The table lists the mean nearest-neighbour distance, formation energy and density of 17 crystals that contain silver, calculated with r2SCAN in GPAW. The mean atomic mass does not come from the calculations. It follows from the formula.

```
crystal              mean nearest-neighbour distance (Å)  mean atomic mass (u)  formation energy (eV/atom)  density (g/cm³)
Ag3AsO4 (P-43n)                                     1.96                 57.82                     -0.7144            6.582
Ag2PbO2 (C2/c)                                      2.13                 90.99                     -0.6280            8.556
CuAgGeS3 (Cm)                                       2.28                 56.70                     -0.3572            4.640
Al12CuAgIr2 (P3m1)                                  2.54                 54.98                     -0.2956            5.668
Ag2PbPBr (Cmmm)                                     2.59                106.76                      0.0184            7.006
Cd2Cu3AgGe2Te8 (C2)                                 2.62                105.59                     -0.2260            5.971
MgAgP (P4/nmm)                                      2.62                 54.38                     -0.3374            5.098
In2AgAsSe2 (I-4m2)                                  2.63                 95.06                     -0.4770            5.600
In3AgAs2Se2 (P-4m2)                                 2.63                 95.01                     -0.4568            5.587
ZnAgAuGeTe4 (I-4)                                   2.66                119.16                     -0.1983            6.583
AlAgSnTe4 (I-4)                                     2.68                109.14                     -0.3337            5.362
GaAgTe2 (P-42_1m)                                   2.80                108.20                     -0.0988            6.834
GaAgTe2 (I4/mcm)                                    2.81                108.20                     -0.1316            6.745
Ag5Au4 (I4/mmm)                                     2.90                147.47                     -0.0645           13.961
AgSn2Pb2 (Ccc2)                                     2.94                151.94                      0.1004            9.193
InAgBi2 (P-6m2)                                     2.99                160.16                      0.0935            9.289
Mg2AgSb (Heusler)                                   3.02                 69.56                     -0.1184            5.426
```

A larger mean nearest-neighbour distance tends to go with a higher formation energy. AlAgSnTe4 breaks the pattern relative to Ag2PbPBr. Its mean nearest-neighbour distance is larger (2.68 Å against 2.59 Å), and still its formation energy is lower (-0.3337 eV/atom against 0.0184 eV/atom). A further counterexample comes from In2AgAsSe2 and Al12CuAgIr2. The mean nearest-neighbour distance of In2AgAsSe2 (2.63 Å) exceeds that of Al12CuAgIr2 (2.54 Å), yet In2AgAsSe2 has a formation energy of -0.4770 eV/atom, which is lower than the -0.2956 eV/atom of Al12CuAgIr2. Ag3AsO4 shows the lowest formation energy, -0.7144 eV/atom, and AgSn2Pb2 the highest, 0.1004 eV/atom. Ag2PbPBr and MgAgP match closely in mean nearest-neighbour distance, 2.59 Å against 2.62 Å, but not in formation energy, 0.0184 eV/atom against -0.3374 eV/atom.